# Calculated transverse speed of sound and longitudinal speed of sound of crystals that contain cobalt

Calculations with MACE-MPA-0 in MACE provide the transverse speed of sound and longitudinal speed of sound of the 12 crystals that contain cobalt shown in the table below.

| crystal | transverse speed of sound (km/s) | longitudinal speed of sound (km/s) |
|---|---|---|
| CoWGe (P3_112) | 1.408 | 4.57 |
| InCo4Bi (P-6m2) | 1.726 | 3.89 |
| BaFeCoAs2 (I-4m2) | 2.242 | 4.43 |
| Nb2CoCu (P4/mmm) | 2.345 | 5.08 |
| CoPtSiGe (Pmn2_1) | 2.607 | 4.99 |
| Co2PdPt (C2/m) | 2.693 | 4.98 |
| Co2Cu (I4/mmm) | 3.022 | 5.57 |
| Lu2Co5RuB4 (Cmmm) | 3.269 | 5.81 |
| Co2Ni2Rh (Immm) | 3.283 | 6.02 |
| CoIrRuW (Pmmm) | 3.371 | 5.90 |
| Co3Ru (Cmmm) | 3.480 | 6.15 |
| KAl9Co2 (P6/mmm) | 3.793 | 6.50 |

The table shows a broad tendency for the transverse speed of sound to follow the longitudinal speed of sound: where the longitudinal speed of sound is higher, the transverse speed of sound is usually higher too. One departure concerns Nb2CoCu and Co2PdPt. With a longitudinal speed of sound of 5.08 km/s, Nb2CoCu exceeds Co2PdPt (4.98 km/s), while its transverse speed of sound, at 2.345 km/s, is lower than that of Co2PdPt, at 2.693 km/s. Of the crystals in the table, 3 contain ruthenium. Their mean transverse speed of sound is 3.373 km/s, while that of the remaining crystals is 2.569 km/s. Within this set, the highest transverse speed of sound belongs to KAl9Co2 (3.793 km/s), while the lowest transverse speed of sound is found for CoWGe (1.408 km/s).